Using UPET with PET-MAD-S 1.6, we calculated the bulk modulus, elastic constant C33 and volume per atom of 9 elemental crystals. The table summarises these values.

| crystal | bulk modulus (GPa) | C33 (GPa) | volume per atom (Å³) |
|---|---|---|---|
| Te (P3_221) | 17.83 | 45.6 | 36.5 |
| Te (P3_121) | 17.74 | 45.1 | 36.5 |
| S (P3_121) | 10.42 | 95.1 | 27.6 |
| Ge (P4_32_12) | 56.33 | 75.5 | 20.8 |
| Si (diamond) | 86.67 | 141.7 | 20.2 |
| Si (R-3) | 81.30 | 140.7 | 18.2 |
| Ag (P6_3/mmc) | 83.73 | 137.7 | 17.5 |
| Ti (P6/mmm) | 103.45 | 225.7 | 17.1 |
| Al (hcp) | 86.01 | 155.7 | 16.0 |

There is a general tendency for the elastic constant C33 to be lower in crystals whose volume per atom is larger. An exception appears with Si (diamond) and Ag. The elastic constant C33 of Si (diamond) is higher (141.7 GPa, against 137.7 GPa for Ag), even though Si (diamond) has the larger volume per atom (20.2 Å³, against 17.5 Å³). Among these crystals, Ti has the highest elastic constant C33, at 225.7 GPa, and Te (P3_121) the lowest elastic constant C33, at 45.1 GPa.